# Crystals that contain oxygen compared by bulk modulus and transverse speed of sound

The table collects SevenNet-l3i5 results from SevenNet 0.13.0 for the bulk modulus and transverse speed of sound of 8 crystals that contain oxygen.

<table>
<tr><th>crystal</th><th>bulk modulus (GPa)</th><th>transverse speed of sound (km/s)</th></tr>
<tr><td>RbMg2BO3F2 (R32)</td><td>26.26</td><td>2.633</td></tr>
<tr><td>Ga4CO4 (Cmc2_1)</td><td>103.86</td><td>3.092</td></tr>
<tr><td>Hf2SiSnO8 (Immm)</td><td>204.36</td><td>3.584</td></tr>
<tr><td>Sr2CaHf3O9 (P4/mmm)</td><td>166.00</td><td>3.606</td></tr>
<tr><td>ZrHf2SnO8 (Pm)</td><td>140.44</td><td>2.721</td></tr>
<tr><td>GaBiO3 (C2/m)</td><td>104.62</td><td>1.545</td></tr>
<tr><td>BaSr2Ru3O9 (Cmmm)</td><td>164.40</td><td>3.076</td></tr>
<tr><td>La2ZrPbO6 (R-3)</td><td>87.07</td><td>2.402</td></tr>
</table>

In most cases, the crystal with the higher bulk modulus also has the higher transverse speed of sound. The tendency does not hold for ZrHf2SnO8 and Ga4CO4. With a bulk modulus of 140.44 GPa, ZrHf2SnO8 exceeds Ga4CO4 (103.86 GPa) in this respect, but its transverse speed of sound of 2.721 km/s is lower than that of Ga4CO4, which is 3.092 km/s. Although the bulk modulus of Ga4CO4 (103.86 GPa) is close to that of GaBiO3 (104.62 GPa), the two differ clearly in transverse speed of sound, with 3.092 km/s and 1.545 km/s.